I ran PBE calculations in the unnamed plane-wave code for 10 crystals of three elements, and the table collects the resulting volume per atom and density. Unlike the other values, the mean atomic mass comes straight from the chemical formula.

\begin{tabular}{lrrrr}
\hline
crystal & structure & mean atomic mass (u) & volume per atom (Å³) & density (g/cm³) \\
\hline
LaNb2O2 & Pmmm & 71.3 & 23.7 & 5.00 \\
TaRhN2 & P4/mmm & 78.0 & 10.6 & 12.21 \\
Ti3Mo2Te3 & P4mm & 89.8 & 18.8 & 7.92 \\
Ca3H2C & P4/mmm & 22.4 & 16.7 & 2.22 \\
BeB2P3 & C2 & 20.6 & 14.0 & 2.45 \\
VAl4N5 & P-1 & 22.9 & 8.5 & 4.45 \\
Ta2NbO4 & Amm2 & 74.1 & 16.0 & 7.67 \\
K3AlO2 & R-3m & 29.4 & 29.7 & 1.64 \\
Zn4SeO3 & I-42m & 48.6 & 14.5 & 5.55 \\
Zn4SeS3 & P-43m & 54.6 & 21.0 & 4.32 \\
\hline
\end{tabular}

TaRhN2 has the highest density here (12.21 g/cm³), while K3AlO2 sits at the other end with 1.64 g/cm³. Crystals with a higher mean atomic mass mostly turn out to have a higher density as well. K3AlO2 and BeB2P3 break the pattern. With 29.4 u, K3AlO2 has the higher mean atomic mass (against 20.6 u for BeB2P3), while its density of 1.64 g/cm³ is lower than the 2.45 g/cm³ of BeB2P3. The atoms of K3AlO2 are heavier on average, yet it is less dense than BeB2P3. The reason is that they take up more room: 29.7 Å³ per atom against 14.0 Å³. Density is the mean atomic mass divided by the volume per atom, so the extra volume more than cancels the extra mass.